# Table of formation energy and lattice parameter a for crystals of space group R3

For 16 crystals of space group R3, formation energy and lattice parameter a were calculated with PBE+D3(BJ) using GPAW 26.7.0 and are tabulated below. Mean atomic masses follow from the formulas, not from the calculations.

```
crystal     mean atomic mass (u)  formation energy (eV/atom)  a (Å)
AlGaIn2O6                  42.23                       -1.99   5.27
HfTaVSe6                   98.25                       -0.91   6.10
ScAlCl6                    35.58                       -1.96   6.15
ScGaCl6                    40.92                       -1.74   6.20
Zr2TiSe3S3                 62.60                       -1.43   6.24
HfCdCl6                    62.95                       -1.68   6.49
Hf3TeSe5                  117.55                       -1.24   6.49
LuScCl6                    54.08                       -2.32   6.49
MgGeBr6                    72.04                       -1.09   6.51
TiPbCl6                    58.47                       -1.52   6.78
Cr2SiGeTe6                 97.03                       -0.18   6.78
CrWGe2Te6                 114.67                        0.01   6.90
TiPbBr6                    91.81                       -1.29   7.05
TiPbI6                    127.06                       -1.01   7.42
YSbI6                     121.51                       -1.23   7.44
Bi3SbI12                  141.97                       -0.77   7.49
```

The lattice parameter a ranges from 5.27 Å for AlGaIn2O6 to 7.49 Å for Bi3SbI12. Crystals with a larger lattice parameter a mostly have a higher mean atomic mass.

Compared with HfTaVSe6, TiPbCl6 has the larger lattice parameter a (6.78 Å against 6.10 Å), yet its mean atomic mass of 58.47 u is lower than the 98.25 u of HfTaVSe6. TiPbBr6 and Hf3TeSe5 also depart from the tendency: the lattice parameter a of TiPbBr6 is larger (7.05 Å against 6.49 Å), but its mean atomic mass is lower (91.81 u against 117.55 u). The mean lattice parameter a is 7.45 Å among the 3 crystals that contain iodine and 6.42 Å among the others. Although HfTaVSe6 and ScAlCl6 have almost equal lattice parameter a (6.10 Å, 6.15 Å), the mean atomic mass is 98.25 u for HfTaVSe6 and 35.58 u for ScAlCl6. Along TiPbCl6 6.78 Å, TiPbBr6 7.05 Å, TiPbI6 7.42 Å, where one element descends its group, the lattice parameter a rises steadily.